For 10 films with (110) faces, the surface energy and mean nearest-neighbour distance were calculated with MACE-MPA-0+D3(BJ) in MACE 0.3.16 and are given below.

| crystal | crystal structure | film | surface energy (J/m²) | mean nearest-neighbour distance (Å) |
|---|---|---|---|---|
| ZnTe(110) | zinc blende | 4.4 Å | 0.4 | 2.60 |
| Ga2GeS(110) | I-42d | 4.0 Å | 0.6 | 2.37 |
| MgSe(110) | zinc blende | 6.3 Å | 0.7 | 2.52 |
| SiGeO4(110) | I4_1md | 8.6 Å | 1.4 | 1.78 |
| YPtBi(110) | half-Heusler | 9.5 Å | 1.4 | 2.83 |
| SrLi4N2(110) | I4_1/amd | 5.3 Å | 1.4 | 1.96 |
| Lu2Si2O7(110) | C2/m | 5.3 Å | 1.4 | 1.73 |
| Hf2AlPt2Sb(110) | I-42d | 8.8 Å | 2.0 | 2.63 |
| NbP(110) | I4_1md | 4.7 Å | 2.5 | 2.46 |
| AlN(110) | zinc blende | 4.6 Å | 2.7 | 1.82 |

Of all entries, the mean nearest-neighbour distance is largest for YPtBi(110), at 2.83 Å, and smallest for Lu2Si2O7(110), at 1.73 Å. Surface energy and mean nearest-neighbour distance show no consistent trend with respect to each other here.